# Tin-doped crystals that contain titanium: change in volume per atom, distance to the site's neighbours and substitution energy

For 11 tin-doped crystals that contain titanium, the change in volume per atom, distance to the site's neighbours and substitution energy were calculated with MACE-MPA-0 using MACE, and the results are given below.

| crystal | crystal structure | defect | change in volume (%) | mean distance to neighbours (Å) | substitution energy (eV) |
|---|---|---|---|---|---|
| Ti | P6/mmm | Sn-doped, cell of 36 atoms | 0.1 | 2.995 | −0.9 |
| Hf2TiCN2 | P-3m1 | Sn-doped, cell of 24 atoms | 0.5 | 2.294 | 5.9 |
| ZrHf2Ti2N5 | R3m | Sn-doped, cell of 40 atoms | 0.6 | 2.281 | 6.0 |
| TiAs | P6_3/mmc | Sn-doped, cell of 32 atoms | 0.8 | 2.778 | 1.3 |
| TiPt3 | Cu3Au type | Sn-doped, cell of 32 atoms | 1.1 | 2.836 | 1.5 |
| Ti2NbN3 | I4/mmm | Sn-doped, cell of 30 atoms | 1.5 | 2.151 | 4.5 |
| Ti2CN | P4/mmm | Sn-doped, cell of 32 atoms | 1.6 | 2.192 | 5.9 |
| Ti2CuS4 | spinel | Sn-doped, cell of 28 atoms | 1.9 | 2.601 | 2.7 |
| TiAlGa | I-4m2 | Sn-doped, cell of 24 atoms | 1.9 | 2.849 | 1.0 |
| Ti5Se4 | I4/m | Sn-doped, cell of 27 atoms | 2.7 | 2.853 | 2.5 |
| HfTiCO | R3m | Sn-doped, cell of 28 atoms | 2.7 | 2.446 | 4.4 |

At 2.995 Å, the distance to the site's neighbours of Sn-doped Ti is the largest in the table. The smallest is that of Sn-doped Ti2NbN3, at 2.151 Å. Where the distance to the site's neighbours is larger, the substitution energy is mostly lower. Compare Sn-doped ZrHf2Ti2N5 and Sn-doped Ti2NbN3: the distance to the site's neighbours is 2.281 Å for Sn-doped ZrHf2Ti2N5 and 2.151 Å for Sn-doped Ti2NbN3, while the substitution energy is 6.0 eV and 4.5 eV. So the crystal with the larger distance to the site's neighbours here has the higher substitution energy. Sn-doped Ti5Se4 and Sn-doped TiAs also break the tendency: Sn-doped Ti5Se4 has the larger distance to the site's neighbours (2.853 Å against 2.778 Å), yet its substitution energy is higher (2.5 eV against 1.3 eV). Averaged over the 4 crystals that contain nitrogen, the distance to the site's neighbours is 2.229 Å. For the rest it is 2.765 Å.

Only neutral defects are considered. Atoms removed or added are exchanged with the pure elements.